# Values of minimum optical phonon frequency, Poisson's ratio and shear modulus for a set of crystals that contain tantalum

The minimum optical phonon frequency, Poisson's ratio and shear modulus of 6 crystals that contain tantalum were computed in SIESTA at the vdW-DF level and are listed here. The mean atomic mass comes straight from the formula. It is not an output of the calculations.

```
crystal                    min. optical phonon at Γ (cm⁻¹)  Poisson's ratio  shear modulus (GPa)  mean atomic mass (u)
Li2TaNbO6 (R-3)                                     -139.2            0.220                94.15                 38.37
MgTaO3 (cubic perovskite)                           -162.3            0.399                39.85                 50.65
TaZnO3 (cubic perovskite)                            -98.4            0.351                63.28                 58.87
TaCdO3 (cubic perovskite)                             67.4            0.355                60.23                 68.27
TaHgO3 (cubic perovskite)                           -149.2            0.343                68.06                 85.91
HfTaC2 (P-4m2)                                       125.8            0.335                68.42                 95.87
```

Which crystal has the highest shear modulus? It is Li2TaNbO6, at 94.15 GPa. The lowest belongs to MgTaO3, at 39.85 GPa. In this table, ranking by Poisson's ratio gives the reverse of the ranking by shear modulus. No crystal is out of place. Take the series TaZnO3 63.28 GPa, TaCdO3 60.23 GPa, TaHgO3 68.06 GPa. One element is swapped for the next one down its group. The shear modulus changes, but not in one direction. Phonon frequencies should be real. Where the table shows a negative value, the frequency is in fact imaginary. That is the sign of a structure that is not stable in this form.